We now look at 11 crystals of space group I-4. Their minimum direct gap and formation energy, as given below, come from HSE06 calculations carried out in VASP. We should keep in mind that the mean atomic mass comes from the formula alone, not from the calculations.

| crystal | minimum direct gap (eV) | formation energy (eV/atom) | mean atomic mass (u) |
|---|---|---|---|
| Cd2SiSnP4 | 2.02 | -0.20 | 61.94 |
| InAu2BS4 | 1.35 | -0.25 | 80.98 |
| ZnAg2SiTe4 | 1.56 | -0.29 | 102.45 |
| AlAu2BSe4 | 1.33 | -0.30 | 93.45 |
| MgAg2SiTe4 | 1.80 | -0.39 | 97.32 |
| CdAgAuSiSe4 | 0.99 | -0.40 | 95.15 |
| LiGaHg2Te4 | 1.21 | -0.51 | 123.53 |
| MgCuAgSiSe4 | 1.88 | -0.66 | 67.46 |
| AlCu2BS4 | 3.05 | -0.70 | 36.64 |
| Al2CuAuSe4 | 1.77 | -0.71 | 78.80 |
| Na2AlBSe4 | 3.70 | -0.87 | 49.96 |

Crystals with a larger minimum direct gap mostly have a lower mean atomic mass, although this is a tendency rather than a strict rule. An exception appears with MgAg2SiTe4 and InAu2BS4. The mean atomic mass of MgAg2SiTe4 is higher (97.32 u, against 80.98 u for InAu2BS4), even though MgAg2SiTe4 has the larger minimum direct gap (1.80 eV, against 1.35 eV). The 4 crystals that contain aluminium have a mean minimum direct gap of 2.46 eV, while the others have a mean of 1.54 eV.